Shear modulus, elastic constant C44 and lattice parameter a for a set of crystals of space group P3m1 that contain selenium

The following table covers 8 crystals of space group P3m1 that contain selenium. The shear modulus, elastic constant C44 and lattice parameter a given there were calculated in the unnamed code with r2SCAN.

| crystal | shear modulus (GPa) | C44 (GPa) | a (Å) |
|---|---|---|---|
| CdHg2Te2Se | 14 | 11.85 | 4.5510 |
| CdHgTeSe | 13 | 10.40 | 4.4967 |
| Mg3Te2Se | 15 | 12.48 | 4.4464 |
| MgHgTeSe | 14 | 11.87 | 4.4460 |
| Cd4TeSe3 | 14 | 12.32 | 4.4148 |
| ZnCd3Te2Se2 | 15 | 12.67 | 4.3978 |
| CdHg2Se3 | 14 | 11.91 | 4.3642 |
| MgCdHgSe3 | 15 | 13.23 | 4.3121 |

The largest lattice parameter a belongs to CdHg2Te2Se (4.5510 Å), and the smallest lattice parameter a to MgCdHgSe3 (4.3121 Å). The lattice parameter a and the elastic constant C44 tend to move in opposite directions: crystals with a larger lattice parameter a mostly show a lower elastic constant C44. This does not hold for Mg3Te2Se and CdHg2Se3. The lattice parameter a of Mg3Te2Se is larger, at 4.4464 Å against 4.3642 Å, but its elastic constant C44 is higher, at 12.48 GPa against 11.91 GPa. I should add that these calculations say nothing about whether every one of these crystals can be made. Some are known only on paper.